Table of mean nearest-neighbour distance and surface energy for films that contain cadmium

11 films that contain cadmium. Columns: mean nearest-neighbour distance and surface energy. Values calculated with PET-OMat-S+D3(BJ), run in UPET 0.3.1.

```
crystal	crystal structure	film	mean nearest-neighbour distance (Å)	surface energy (J/m²)
CdHg2Te3(010)	Imm2	20.8 Å	2.8093	0.3
CdHgSeS(11-20)	R3m	8.5 Å	2.5287	0.4
Cd5Te4Se(11-20)	R3m	6.8 Å	2.7457	0.4
Zn2CdSeS2(11-20)	P3m1	3.9 Å	2.3294	0.4
Zn4CdSe5(100)	I-4m2	4.0 Å	2.4138	0.4
CdHgS2(10-10)	P6_3mc	10.8 Å	2.4835	0.5
MgCd2Se3(100)	I-4m2	8.6 Å	2.5776	0.5
Zn3CdS4(11-20)	P3m1	3.9 Å	2.2906	0.5
CdZnS2(11-20)	P3m1	5.9 Å	2.3684	0.5
CdS(001)	rock salt	10.8 Å	2.6762	0.6
Ba2CdAs2(100)	Cmc2_1	6.8 Å	2.8732	0.9
```

Of all entries, Ba2CdAs2(100) has the largest mean nearest-neighbour distance and Zn3CdS4(11-20) the smallest (2.8732 Å and 2.2906 Å). Surface energy versus mean nearest-neighbour distance: no discernible pattern.